The following table contains calculated formation energy, mean nearest-neighbour distance and band gap for 10 crystals that contain zinc. The calculations used LDA as implemented in GPAW 26.7.0.

```
crystal      structure  formation energy (eV/atom)  mean nearest-neighbour distance (Å)  band gap (eV)
MgZnCd2Se4        P3m1                      -0.729                                2.507            0.9
Ba2ZnWO6         Fm-3m                      -2.819                                2.112            3.0
MnZnO2           P-6m2                      -1.316                                2.029            0.0
ZnIr         CsCl type                      -0.109                                2.566            0.0
Zn8Te2Se3S3       P3m1                      -0.644                                2.367            0.3
ZnAlGe            P4mm                       0.182                                2.638            0.0
MgZn2S3             Cm                      -1.099                                2.307            2.3
Zn2SeS            P3m1                      -0.778                                2.327            1.5
ZnSiAs2           P3m1                      -0.067                                2.347            0.0
HfZn6W          P4/mmm                      -0.083                                2.678            0.0
```

Of the crystals listed, HfZn6W has the largest mean nearest-neighbour distance (2.678 Å) and MnZnO2 the smallest (2.029 Å). In general, the formation energy is higher where the mean nearest-neighbour distance is larger. Although MgZnCd2Se4 has a larger mean nearest-neighbour distance than ZnSiAs2 (2.507 Å and 2.347 Å), its formation energy of -0.729 eV/atom is lower than the -0.067 eV/atom of ZnSiAs2.